**Table of maximum zone-centre phonon frequency without LO shift, density of states near the Fermi level and mean nearest-neighbour distance for a set of crystals that contain tin**

Here are 6 crystals that contain tin with their maximum zone-centre phonon frequency without LO shift, density of states near the Fermi level and mean nearest-neighbour distance. Every value was computed with PBEsol, and the runs were done in SIESTA 5.4.2.

```
crystal        structure  max. phonon at Γ, no LO shift (cm⁻¹)  DOS within 0.2 eV of the Fermi level (states/eV per atom)  mean nearest-neighbour distance (Å)
Nb2SnC          P6_3/mmc                                 659.2                                                      0.440                               2.3859
InNiSn      half-Heusler                                 187.7                                                      0.381                               2.6664
PtSn           NiAs type                                 187.1                                                      0.367                               2.7378
CdAu2SnTe4         I-42m                                 171.7                                                      0.165                               2.7433
AgSn2As2            R-3m                                 165.8                                                      0.383                               2.7653
Cd2SnSe3           P-3m1                                 171.8                                                      0.089                               2.8659
```

There is a general tendency for a larger mean nearest-neighbour distance to come with a lower maximum zone-centre phonon frequency without LO shift, with some exceptions. Not every crystal fits, though. Cd2SnSe3 has a mean nearest-neighbour distance of 2.8659 Å against 2.7433 Å for CdAu2SnTe4, but its maximum zone-centre phonon frequency without LO shift, at 171.8 cm⁻¹, is higher than the 171.7 cm⁻¹ of CdAu2SnTe4.